Calculations with PW91 in SIESTA 5.4.2 gave the volume per atom and formation energy of 9 crystals of space group Pm shown in the table. The mean atomic mass is not a calculated result. It follows from the chemical formula.

| crystal | volume per atom (Å³) | formation energy (eV/atom) | mean atomic mass (u) |
|---|---|---|---|
| ZrSi3GeSnN8 | 12.85 | −0.70 | 34.21 |
| ZnHgS2O8 | 12.25 | −1.32 | 38.17 |
| In3BiAsP | 31.99 | −0.10 | 109.89 |
| Pt2Te3Se | 25.37 | −0.27 | 141.99 |
| Pd3PtSi2Ge2 | 16.13 | −0.46 | 89.47 |
| ZnCdHg2S4 | 25.06 | −0.54 | 88.40 |
| Li2Sb2Se3S | 24.24 | −0.66 | 65.80 |
| Hf2Te3Se | 31.42 | −0.98 | 136.46 |
| Zr2Si3GeN8 | 12.86 | −1.03 | 32.24 |

- A higher mean atomic mass mostly goes with a larger volume per atom.
- ZnHgS2O8 departs from the tendency relative to Zr2Si3GeN8: mean atomic mass 38.17 u against 32.24 u, volume per atom 12.25 Å³ against 12.86 Å³. Its volume per atom is thus smaller although its mean atomic mass is higher.
- Likewise, Pt2Te3Se (mean atomic mass 141.99 u, volume per atom 25.37 Å³) and In3BiAsP (mean atomic mass 109.89 u, volume per atom 31.99 Å³) do not follow the tendency: Pt2Te3Se has the higher mean atomic mass, but its volume per atom is smaller.
- For Pd3PtSi2Ge2 and ZnCdHg2S4, mean atomic mass is nearly the same, 89.47 u and 88.40 u. Volume per atom, at 16.13 Å³ and 25.06 Å³, is clearly different.
- Among the crystals listed, volume per atom is largest for In3BiAsP and smallest for ZnHgS2O8, with 31.99 Å³ and 12.25 Å³ respectively.